### Calculated electron affinity and minimum direct gap for sheets that contain iodine

Below you'll find electron affinity and minimum direct gap for 8 sheets that contain iodine. These are calculated values. I used VASP with HSE06. The structures were relaxed first, with PBE+D3(BJ). These calculations used them as they were.

| crystal | form | electron affinity (eV) | minimum direct gap (eV) |
|---|---|---|---|
| InAgI4 | single layer | 4.65 | 1.9 |
| SbI3 | 2 layers | 3.81 | 2.7 |
| PbI2 | 4 layers | 3.65 | 3.0 |
| CdI2 | 2 layers | 3.62 | 3.5 |
| AgI | 2 layers | 3.50 | 2.7 |
| CuI | 3 layers | 2.59 | 3.0 |
| MgI2 | parallel, I over a deeper I | 2.45 | 5.0 |
| LaIO | single layer | 2.42 | 4.8 |

Electron affinity and minimum direct gap tend to go opposite ways. Where the electron affinity is larger, the minimum direct gap is usually smaller. It doesn't hold for every pair. PbI2 has an electron affinity of 3.65 eV and AgI one of 3.50 eV. Still, the minimum direct gap of PbI2 (3.0 eV) is larger than that of AgI (2.7 eV).